The table lists 10 crystals of space group R3m with their formation energy, c-axis product of resistivity and mean free path, density of states near the Fermi level and minimum optical phonon frequency. We calculate all values with PBEsol in the unnamed plane-wave code.

```
crystal,formation energy (eV/atom),c-axis product of resistivity and mean free path (×10⁻¹⁶ Ω m²),DOS within 0.2 eV of the Fermi level (states/eV per atom),min. optical phonon at Γ (cm⁻¹)
Ti2SiN,-1.349,61.177,0.320,203.10
TiWN,-0.827,9.709,0.552,178.30
TiAlCN,-0.900,49.837,0.080,148.80
Ti3CN,-1.238,16.566,0.706,147.20
V2GeC,-0.559,13.880,0.660,146.82
WMoC,-0.098,11.454,0.483,146.04
Ta2GaC,-0.590,42.289,0.345,110.71
WMoGe,0.245,17.307,0.577,90.00
WMoSi,0.138,7.458,1.046,54.26
BaNiCu2,-0.007,31.820,0.559,44.83
```

As a rule, a larger c-axis product of resistivity and mean free path comes with a lower density of states near the Fermi level. The rule is a tendency, not a law. An exception is Ti3CN against TiWN: Ti3CN has the larger c-axis product of resistivity and mean free path of the two (16.566 ×10⁻¹⁶ Ω m² against 9.709 ×10⁻¹⁶ Ω m²), yet its density of states near the Fermi level of 0.706 states/eV per atom is higher than that of TiWN (0.552 states/eV per atom).